The Young's modulus, density and bulk modulus of crystals that contain ruthenium

We calculated the Young's modulus, density and bulk modulus of 11 crystals that contain ruthenium. The calculations used PET-MAD-S 1.6 and were run in UPET 0.3.1.

| crystal | Young's modulus (GPa) | density (g/cm³) | bulk modulus (GPa) |
|---|---|---|---|
| Al6Cu2Ru (Cmcm) | 99.3 | 4.434 | 104 |
| MgRu6As2P2 (Amm2) | 206.4 | 8.916 | 200 |
| Ru2AsP (Pmn2_1) | 219.1 | 8.899 | 178 |
| AgRu2W (Heusler) | 250.1 | 13.957 | 299 |
| Ti3Al2RuN2 (P3m1) | 253.6 | 5.210 | 143 |
| Al4RuOs (P2_1/c) | 255.4 | 7.936 | 167 |
| RuP2 (Pnnm) | 281.5 | 6.162 | 135 |
| TaAlRu2 (Heusler) | 305.3 | 11.716 | 218 |
| Al2CoRu (Heusler) | 314.4 | 7.202 | 199 |
| RuMoN2 (Pnnm) | 330.5 | 9.479 | 291 |
| ZrHfRu2N4 (P2/m) | 388.8 | 10.367 | 283 |

Crystals with a higher density mostly have a higher bulk modulus as well. TaAlRu2 and RuMoN2 break the tendency. With 11.716 g/cm³, TaAlRu2 has a higher density than RuMoN2, which has 9.479 g/cm³. Yet the bulk modulus of TaAlRu2, 218 GPa, is lower than that of RuMoN2, 291 GPa. AgRu2W has the highest density in the table, 13.957 g/cm³. Al6Cu2Ru has the lowest, 4.434 g/cm³.